The following table gives work function and density of states near the Fermi level for 9 films with (111) faces, as calculated by VASP 6.6.1 at the r2SCAN+rVV10 level. Input structures: relaxed with PBE.

\begin{tabular}{lrrrr}
\hline
crystal & crystal structure & film & work function (eV) & DOS within 0.2 eV of the Fermi level (states/eV per atom) \\
\hline
CoPd3(111) & Cu3Au type & 4.5 Å & 5.07 & 1.142 \\
ScPt3(111) & – & 9 Å, Sc at the surface & 4.97 & 0.910 \\
LaScPt6(111) & – & 9 Å, La at the surface & 3.13 & 0.850 \\
AuBiSb(111) & – & 8 Å, Sb at the surface & 4.63 & 0.501 \\
AgAuBi(111) & – & 8 Å, Ag at the surface & 4.62 & 0.437 \\
Al3Ni(111) & Cu3Au type & 6.7 Å & 4.30 & 0.436 \\
AuBi2(111) & – & 8 Å, Bi at the surface & 4.13 & 0.422 \\
Ir2P(111) & antifluorite & 12.9 Å & 5.09 & 0.357 \\
Ag(111) & fcc & 9.6 Å & 4.49 & 0.295 \\
\hline
\end{tabular}

Across the listed crystals, work function and density of states near the Fermi level vary without a clear connection. Similar work function does not imply similar density of states near the Fermi level: CoPd3(111) has 5.07 eV and 1.142 states/eV per atom, Ir2P(111) has 5.09 eV and 0.357 states/eV per atom. The highest density of states near the Fermi level in the table is that of CoPd3(111) (1.142 states/eV per atom), the lowest that of Ag(111) (0.295 states/eV per atom).